## Calculated defect formation energy and density of states near the Fermi level for molybdenum vacancies in crystals that contain molybdenum

For 15 molybdenum vacancies in crystals that contain molybdenum I calculated the defect formation energy and density of states near the Fermi level with PBEsol, using the unnamed plane-wave code. The results are in the table below.

```
crystal    crystal structure                                                            defect  defect formation energy (eV)  DOS within 0.4 eV of the Fermi level (states/eV per atom)
CrMo3N4                P-6m2                        Mo vacancy (site 1 of 2), cell of 31 atoms                           1.6                                                       0.51
Ti2MoSi6                C222                                      Mo vacancy, cell of 35 atoms                           4.1                                                       0.36
Mo4Te6SeS                  –  Mo vacancy (next to 2 Mo, 1 S and 5 Te), sheet, cell of 23 atoms                           2.0                                                       0.41
MoSiC2                  P3m1                        Mo vacancy (site 2 of 2), cell of 31 atoms                           3.7                                                       0.42
MoN                 P6_3/mmc                        Mo vacancy (site 2 of 2), cell of 31 atoms                           0.4                                                       0.39
WMo2C3                 P-6m2                                      Mo vacancy, cell of 23 atoms                           6.4                                                       0.28
V3Mo5                  Im-3m               Mo vacancy (next to 2 Mo and 6 V), cell of 31 atoms                           3.8                                                       0.79
NbMo2              CdI2 type                                      Mo vacancy, cell of 26 atoms                           3.7                                                       0.71
CrMoCN                 P-6m2                                      Mo vacancy, cell of 31 atoms                           3.1                                                       0.38
W7Mo                    C2/m                                      Mo vacancy, cell of 31 atoms                           3.4                                                       0.50
RuMo2N3               Cmc2_1                        Mo vacancy (site 2 of 2), cell of 35 atoms                           1.0                                                       0.54
V5Mo                   P-3m1                                      Mo vacancy, cell of 35 atoms                           3.1                                                       1.43
TiMo2SiC4               P3m1                        Mo vacancy (site 3 of 4), cell of 47 atoms                           2.7                                                       0.35
TiMo6                   C2/m                       Mo vacancy (next to 8 Mo), cell of 27 atoms                           3.4                                                       0.76
TaMoN2                 P-3m1                        Mo vacancy (site 1 of 2), cell of 31 atoms                           1.8                                                       0.33
```

Defect formation energy does not follow density of states near the Fermi level in any obvious way in these data.